**Table of distance to the site's neighbours and change in volume per atom for point defects in crystals that contain phosphorus**

For 14 point defects in crystals that contain phosphorus, the distance to the site's neighbours and change in volume per atom were calculated with r2SCAN, using VASP 6.6.1, and the results are collected in the following table.

| crystal | crystal structure | defect | mean distance to neighbours (Å) | change in volume (%) |
|---|---|---|---|---|
| InP | rock salt | Cd-doped, cell of 32 atoms | 2.78 | −0.05 |
| In3As2P | Pmm2 | S-doped, cell of 24 atoms | 2.66 | 1.50 |
| In3P2N | Pm | C-doped, cell of 24 atoms | 2.21 | 0.42 |
| CsSbP2O8 | P-3 | 4.17% N | 1.58 | 0.97 |
| TaNbP2 | Cm | 25% Ti | 2.52 | −0.26 |
| TaNb3AsP3 | C2 | 16.7% Se | 2.64 | 1.34 |
| In5As4P | Cm | 6.67% Zn | 2.45 | −1.90 |
| AlGa3P2N2 | P3m1 | Pb-doped, cell of 32 atoms | 2.38 | 4.02 |
| In2AsP | P2_13 | 12.5% Te | 2.94 | 2.78 |
| AlGa2P3 | Imm2 | 16.7% S | 2.44 | 0.34 |
| In3AsP2 | I4/mmm | Zn-doped, cell of 30 atoms | 2.72 | −0.59 |
| AlIn2SbP2 | I-4m2 | Pb-doped, cell of 30 atoms | 2.82 | 1.50 |
| WMoAs2P2 | Cm | 25% Te | 2.67 | 4.36 |
| Li3PO4 | Pmn2_1 | 16.7% Mn | 2.12 | 4.01 |

No clear connection between the change in volume per atom and the distance to the site's neighbours can be seen among these crystals. WMoAs2P2 with 25% Te shows the largest change in volume per atom in the table (4.36 %), while the smallest belongs to In5As4P with 6.67% Zn (−1.90 %).